Table of mean nearest-neighbour distance and maximum zone-centre phonon frequency without LO shift for crystals of space group R3

This section reports the mean nearest-neighbour distance and maximum zone-centre phonon frequency without LO shift of 20 crystals of space group R3. The values were calculated with MACE, using MACE-MPA-0.

| crystal | mean nearest-neighbour distance (Å) | max. phonon at Γ, no LO shift (cm⁻¹) |
|---|---|---|
| LiHgAs3O6 | 1.85 | 780 |
| Al2FeRuO6 | 1.92 | 600 |
| Li2NbAsO6 | 1.92 | 689 |
| FeNi2AsO6 | 1.92 | 658 |
| LaAl3O6 | 1.95 | 741 |
| InCuGe2O6 | 1.95 | 603 |
| CoNi2TeO6 | 1.99 | 655 |
| Mg2TiSnO6 | 1.99 | 661 |
| LaSc2AlO6 | 2.03 | 653 |
| Sc2TiSbO6 | 2.04 | 569 |
| ScFe2BiO6 | 2.05 | 569 |
| Ni2PtTeO6 | 2.07 | 584 |
| BaCdSn2O6 | 2.16 | 592 |
| Li2TaOsS6 | 2.33 | 427 |
| TiCr3Si4 | 2.37 | 418 |
| ZnCo4Ge3 | 2.37 | 281 |
| NaLiNbSbS6 | 2.49 | 335 |
| NaLiTa2Se6 | 2.53 | 259 |
| Ag6SbPSe6 | 2.54 | 293 |
| Sc2AlGaSe6 | 2.58 | 280 |

The maximum zone-centre phonon frequencies without LO shift roughly run against the mean nearest-neighbour distances, with the lower maximum zone-centre phonon frequencies without LO shift found mostly among the crystals of larger mean nearest-neighbour distance. This does not hold for Mg2TiSnO6 compared with Al2FeRuO6. With a larger mean nearest-neighbour distance, 1.99 Å versus 1.92 Å, Mg2TiSnO6 nonetheless has a higher maximum zone-centre phonon frequency without LO shift, 661 cm⁻¹ versus 600 cm⁻¹. Of the crystals listed, Sc2AlGaSe6 has the largest mean nearest-neighbour distance, 2.58 Å, and LiHgAs3O6 has the smallest mean nearest-neighbour distance, 1.85 Å.